## The density, formation energy and mean nearest-neighbour distance of crystals that contain niobium

We calculated the density, formation energy and mean nearest-neighbour distance for 19 crystals that contain niobium with SevenNet-0 in SevenNet. The results are given in the table. The mean atomic mass in the table was not a result of the calculations but followed directly from the formula.

| crystal | density (g/cm³) | formation energy (eV/atom) | mean nearest-neighbour distance (Å) | mean atomic mass (u) |
|---|---|---|---|---|
| HfNbIr6 (Fm-3m) | 19.29 | -0.70 | 2.788 | 178.1 |
| Hf4Ta3NbRe4 (P2/m) | 15.47 | -0.21 | 2.816 | 174.5 |
| Nb3Pt2Mo3 (R32) | 11.89 | -0.38 | 2.624 | 119.6 |
| Zr3Nb3Hg2 (P321) | 9.71 | 0.04 | 2.781 | 119.2 |
| Ba2TiNbTe6 (P-3m1) | 6.08 | -1.05 | 3.010 | 118.1 |
| TaNbWP3 (Amm2) | 9.87 | -0.77 | 2.495 | 91.8 |
| Nb6AlSb (Pm-3) | 8.03 | -0.23 | 2.663 | 88.3 |
| Nb6AlIn (Pm-3) | 7.88 | -0.07 | 2.637 | 87.4 |
| Ta2NbCN2 (P3m1) | 12.13 | -0.72 | 2.225 | 82.5 |
| TaNbC2 (Imm2) | 10.53 | -0.21 | 2.275 | 74.5 |
| HfTi2NbPb4O12 (Amm2) | 8.39 | -2.32 | 2.047 | 69.4 |
| Hf3NbO8 (Amm2) | 9.33 | -3.21 | 2.053 | 63.0 |
| NbSeO (Cmmm) | 6.17 | -1.53 | 2.224 | 62.6 |
| Ta3NbO10 (Pmm2) | 7.36 | -2.77 | 1.951 | 56.8 |
| BaSrZrNbO6 (P4mm) | 5.75 | -3.00 | 2.238 | 50.5 |
| HfNb2GeO8 (Cm) | 5.20 | -2.52 | 1.922 | 47.1 |
| BaSrTiNbO6 (P4mm) | 5.72 | -2.98 | 2.172 | 46.2 |
| SrLiLaNb3O9 (P3m1) | 5.40 | -2.68 | 2.140 | 43.7 |
| TaNbAs2O10 (P4mm) | 5.12 | -1.96 | 1.736 | 41.7 |

The formation energy was highest for Zr3Nb3Hg2 and lowest for Hf3NbO8, with values of 0.04 eV/atom and -3.21 eV/atom. On the whole, the mean atomic mass was higher where the formation energy was higher. Comparing TaNbAs2O10 with Hf3NbO8 gave a counterexample. The formation energy of TaNbAs2O10, -1.96 eV/atom, was higher than that of Hf3NbO8, -3.21 eV/atom, whereas its mean atomic mass, 41.7 u, was lower than the 63.0 u found for Hf3NbO8. Averaged over the 9 crystals that contain oxygen, the formation energy was -2.55 eV/atom. The remaining crystals averaged -0.43 eV/atom.